### Sheets that contain gallium: band gap and in-plane Young's modulus

For 14 sheets that contain gallium, the table lists band gap and in-plane Young's modulus as calculated at the PBEsol level in GPAW.

```
crystal        band gap (eV)  in-plane Young's modulus (N/m)
GaAgSeS                 0.00                            22.6
CrGaS2Cl2               0.22                            80.2
CrGaS2Br2               0.37                            77.1
CrGaS2I2                0.45                            74.0
GaTlSe2                 0.82                            53.1
Ga6Te3SeS2              1.03                            65.4
AlGa3TeSeS2             1.05                            70.5
Al3GaTeSeS2             1.09                            70.6
ZnGa2S4                 1.13                           116.2
Ga3In3TeSe2S3           1.98                            62.1
Ga6TeSe5                2.00                            68.4
GaN                     2.02                           107.2
Li3Ga2InS6              2.40                            36.5
GaInCl6                 3.98                            23.1
```

I find the largest value of in-plane Young's modulus for ZnGa2S4, 116.2 N/m, and the smallest for GaAgSeS, 22.6 N/m. There is no evident tendency linking band gap and in-plane Young's modulus among these entries. Among the 3 entries that contain indium, the in-plane Young's modulus averages 40.6 N/m. The remaining crystals average 73.2 N/m.